Nitrogen-doped crystals: calculated change in volume per atom, maximum atomic spin moment and maximum gap near the Fermi level

The following table gives calculated change in volume per atom, maximum atomic spin moment and maximum gap near the Fermi level for 13 nitrogen-doped crystals. The calculations used PBEsol and were carried out in Quantum ESPRESSO 7.5.

```
crystal      crystal structure                     defect  change in volume (%)  max. spin moment of an atom (μB)  max. gap near the Fermi level (eV)
VO2                       Pnma  N-doped, cell of 24 atoms                  -0.3                               0.7                                 1.1
MgZnGeO4                  Imma  N-doped, cell of 28 atoms                   0.3                               0.4                                 1.2
BaO                  rock salt  N-doped, cell of 32 atoms                   0.4                               0.7                                 1.2
In2Ge2O7                  C2/m  N-doped, cell of 33 atoms                   0.4                               0.6                                 1.1
GaInO3                     R32  N-doped, cell of 40 atoms                   0.4                               0.6                                 0.6
Sr2ZrTiO6                 I4/m  N-doped, cell of 40 atoms                   0.5                               0.4                                 2.1
Ga3PO7                     R3m  N-doped, cell of 33 atoms                   0.7                               0.3                                 2.9
Ba2TiPbO6                Fm-3m  N-doped, cell of 30 atoms                   0.7                               0.6                                 0.6
SiO2                        C2  N-doped, cell of 36 atoms                   0.8                               0.5                                 4.1
HfTiO4                 P-42_1m  N-doped, cell of 24 atoms                   1.2                               0.5                                 1.9
Ba3Sr3P4O16               C2/m  N-doped, cell of 26 atoms                   1.2                               0.4                                 4.1
Si3GeO8                    P-4  N-doped, cell of 24 atoms                   1.4                               0.5                                 3.2
Li3ClO                   Pm-3m  N-doped, cell of 40 atoms                   1.4                               0.6                                 3.7
```

The table shows a positive tendency between maximum gap near the Fermi level and change in volume per atom. A larger maximum gap near the Fermi level mostly comes with a larger change in volume per atom. A counterexample: N-doped MgZnGeO4 (maximum gap near the Fermi level 1.2 eV, change in volume per atom 0.3 %) and N-doped Ba2TiPbO6 (maximum gap near the Fermi level 0.6 eV, change in volume per atom 0.7 %). The maximum gap near the Fermi level of N-doped MgZnGeO4 is larger, yet its change in volume per atom is smaller. A second exception is N-doped SiO2, which has a larger maximum gap near the Fermi level than N-doped Si3GeO8 (4.1 eV against 3.2 eV), yet its change in volume per atom is smaller than that of N-doped Si3GeO8 (0.8 % against 1.4 %).